### Results for sheets that contain sulfur: ionisation energy, electron affinity and band gap

We calculated the ionisation energy, electron affinity and band gap of 11 sheets that contain sulfur. The calculations used PBE and were run in GPAW. These calculations start from structures relaxed with a different method, PBEsol.

| crystal | ionisation energy (eV) | electron affinity (eV) | band gap (eV) |
|---|---|---|---|
| YSbS3 | 6.16 | 4.293 | 1.867 |
| BiSb3Se2S4 | 5.85 | 5.098 | 0.751 |
| Al6Se5S | 5.92 | 3.863 | 2.058 |
| Li3AlGa2S6 | 7.00 | 4.204 | 2.793 |
| ZrHfS6 | 5.91 | 4.848 | 1.060 |
| InS | 6.26 | 4.283 | 1.981 |
| GaSbS3 | 5.93 | 4.688 | 1.245 |
| ZrS3 | 5.94 | 4.851 | 1.085 |
| Li3Ga2FeS6 | 6.29 | 6.014 | 0.272 |
| As2Se2S | 5.28 | 3.762 | 1.520 |
| MoS2 | 5.93 | 4.142 | 1.789 |

In general, a larger electron affinity goes with a smaller band gap. Li3AlGa2S6 and As2Se2S break the tendency. With 4.204 eV, Li3AlGa2S6 has a larger electron affinity than As2Se2S, which has 3.762 eV. Yet the band gap of Li3AlGa2S6, 2.793 eV, is larger than that of As2Se2S, 1.520 eV. The electron affinity is largest for Li3Ga2FeS6 (6.014 eV) and smallest for As2Se2S (3.762 eV).